Calculated values of density of states near the Fermi level and maximum atomic spin moment for films that contain manganese

Calculations with LDA (VWN) in FLEUR supply the density of states near the Fermi level and maximum atomic spin moment of 8 films that contain manganese, and the table collects the results. The structures used here were not relaxed with the same method but had been relaxed beforehand with PBEsol.

```
crystal,crystal structure,film,DOS within 0.2 eV of the Fermi level (states/eV per atom),max. spin moment of an atom (μB)
MnPd(110),CsCl type,8.7 Å,0.6,4.0
MnS(001),rock salt,12.4 Å,0.7,3.8
Li2Mn(0001),–,"15 Å, Mn at the surface",0.8,4.0
MnZn(110),CsCl type,10.4 Å,0.8,3.2
NbMnP(010),Pnma,7.1 Å,1.0,2.5
MnRh(110),–,"8 Å, Mn at the surface",1.1,3.6
MnFeNi2(001),–,"9 Å, Mn at the surface",1.2,3.1
MnRh2Re(110),–,"8 Å, Re at the surface",1.3,2.5
```

As a tendency, the crystals whose density of states near the Fermi level is higher show a smaller maximum atomic spin moment, even if a few do not fit. Compare Li2Mn(0001) with MnS(001): Li2Mn(0001) has the higher density of states near the Fermi level, 0.8 states/eV per atom against 0.7 states/eV per atom, while its maximum atomic spin moment of 4.0 μB is larger than the 3.8 μB of MnS(001).